# Calculated volume per atom, formation energy and elastic constant C11 of crystals that contain oxygen

Using MACE, MACE-MPA-0+D3(BJ) calculations were carried out for 11 crystals that contain oxygen. The table holds their calculated volume per atom, formation energy and elastic constant C11.

```
crystal              structure  volume per atom (Å³)  formation energy (eV/atom)  C11 (GPa)
Na2NbNO6                   R32                 13.65                       -1.50          6
Al2AsPO8                   I-4                 15.92                       -2.48         38
BaSrTeO                 P4/mmm                 30.91                       -1.83         88
Sr2Ca2As2O              I4/mmm                 25.47                       -1.65        123
NaSbO3                  P4/mbm                 11.67                       -1.80        232
Y2O3                      R-3c                 14.67                       -3.75        247
La2Ag2Ge3O10            I4/mmm                 12.24                       -2.10        253
Na2TaNbO6                  R-3                 12.05                       -2.74        264
Hf2SO                    P-6m2                 13.92                       -1.88        279
NbGaO4                   P-4m2                 10.47                       -2.35        342
CaTiO3        cubic perovskite                 11.53                       -3.32        352
```

Of all entries, CaTiO3 gave the highest elastic constant C11 (352 GPa) and Na2NbNO6 the lowest (6 GPa). The elastic constant C11 mostly fell as the volume per atom rose across the table. Against this, Hf2SO had a larger volume per atom than NaSbO3 (13.92 Å³ and 11.67 Å³), while its elastic constant C11 was higher (279 GPa and 232 GPa). Likewise, Sr2Ca2As2O showed the larger volume per atom (25.47 Å³, compared with 13.65 Å³ for Na2NbNO6), while its elastic constant C11 was higher (123 GPa, compared with 6 GPa). For Na2NbNO6 the volume per atom was 13.65 Å³ and the elastic constant C11 6 GPa. For Hf2SO the volume per atom was close, at 13.92 Å³, but the elastic constant C11 was 279 GPa.